Single layers: ionisation energy and band gap

Below are 14 single layers. For each one the table gives the ionisation energy and band gap, as calculated with SCAN in VASP 6.6.1. Structure relaxation was done separately, with LDA, ahead of the calculations reported here.

| crystal | ionisation energy (eV) | band gap (eV) |
|---|---|---|
| CrGeTe3 | 4.9 | 0.28 |
| BiSbTe3 | 5.2 | 0.86 |
| WMoSeS3 | 5.8 | 1.91 |
| W2SeS3 | 5.7 | 2.00 |
| Zr2PtSnSe8 | 5.7 | 0.61 |
| WMoS4 | 6.0 | 1.98 |
| WMoTe4 | 4.9 | 1.32 |
| BiSbSe3 | 5.7 | 0.78 |
| W3MoSe2S6 | 5.7 | 1.94 |
| CrSnTe3 | 4.8 | 0.18 |
| Mo2SeS3 | 5.9 | 1.93 |
| WMo3Se2S6 | 5.9 | 1.92 |
| WMoSe3S | 5.5 | 1.83 |
| WMoSe4 | 5.4 | 1.71 |

On the whole, ionisation energy and band gap go together here: where the ionisation energy is higher, the band gap is usually larger too. Exceptions exist. For WMo3Se2S6, the ionisation energy is 5.9 eV and the band gap 1.92 eV, for W2SeS3 they are 5.7 eV and 2.00 eV, so the ionisation energy of WMo3Se2S6 is higher while its band gap is smaller.

The same happens with Zr2PtSnSe8 and WMoSe4: Zr2PtSnSe8 has a higher ionisation energy than WMoSe4 (5.7 eV vs. 5.4 eV) but a smaller band gap (0.61 eV vs. 1.71 eV). A mean band gap of 1.93 eV applies to the 7 crystals that contain sulfur, against 0.82 eV for all other entries.